## Density and mean nearest-neighbour distance of crystals that contain selenium

We calculated density and mean nearest-neighbour distance for 17 crystals that contain selenium with PBEsol, running GPAW. The values follow. The mean atomic mass is not a calculated result but follows from the formula.

| crystal | density (g/cm³) | mean atomic mass (u) | mean nearest-neighbour distance (Å) |
|---|---|---|---|
| Ga5CuSe8 (F-43m) | 5.763 | 74.57 | 2.460 |
| CdCuAgSnSe4 (I-4) | 5.839 | 89.80 | 2.470 |
| VMoSe4 (Pc) | 6.501 | 77.13 | 2.494 |
| Li2MgSnSe4 (Pc) | 3.830 | 59.10 | 2.533 |
| NbMo2Se4 (C2/m) | 7.804 | 85.81 | 2.540 |
| Mg4As2Se (P-6m2) | 2.857 | 46.58 | 2.540 |
| Hg8SeS7 (P3m1) | 7.606 | 119.26 | 2.557 |
| AlFeBi2Se6 (R3) | 6.665 | 97.46 | 2.578 |
| AlInSe2 (C2/c) | 4.973 | 74.94 | 2.589 |
| Sn6SeS5 (Amm2) | 5.638 | 79.29 | 2.613 |
| Au3Se2 (P4mm) | 11.874 | 149.77 | 2.657 |
| Mg2HgTe2Se (P3m1) | 5.169 | 97.23 | 2.690 |
| Mg2Hg2Te3Se (Pm) | 5.853 | 113.95 | 2.702 |
| Ge2TeSe (P3m1) | 6.116 | 87.96 | 2.749 |
| Cd3Hg3Te5Se (Cm) | 6.889 | 138.00 | 2.754 |
| Cs2PbSe3 (C2/m) | 4.900 | 118.32 | 2.915 |
| SnPbTeSe (Cm) | 7.473 | 133.12 | 3.009 |

Where the mean atomic mass is higher, the density is mostly higher too. An exception is Cs2PbSe3. Its mean atomic mass, 118.32 u, is higher than that of VMoSe4, 77.13 u, but its density, 4.900 g/cm³, is lower than the 6.501 g/cm³ of VMoSe4. Although the atoms of Cs2PbSe3 are heavier than those of VMoSe4, Cs2PbSe3 is less dense. The reason is the volume per atom, 40.1 Å³ for Cs2PbSe3 against 19.7 Å³ for VMoSe4. Mg2Hg2Te3Se and NbMo2Se4 are also an exception: Mg2Hg2Te3Se has the higher mean atomic mass (113.95 u against 85.81 u), yet its density is lower (5.853 g/cm³ against 7.804 g/cm³). Mg2Hg2Te3Se is less dense than NbMo2Se4 despite heavier atoms. Its atoms take up more room, at 32.3 Å³ against 18.3 Å³ per atom, and that accounts for the difference. The 4 crystals that contain magnesium have a mean density of 4.427 g/cm³, the others one of 6.772 g/cm³.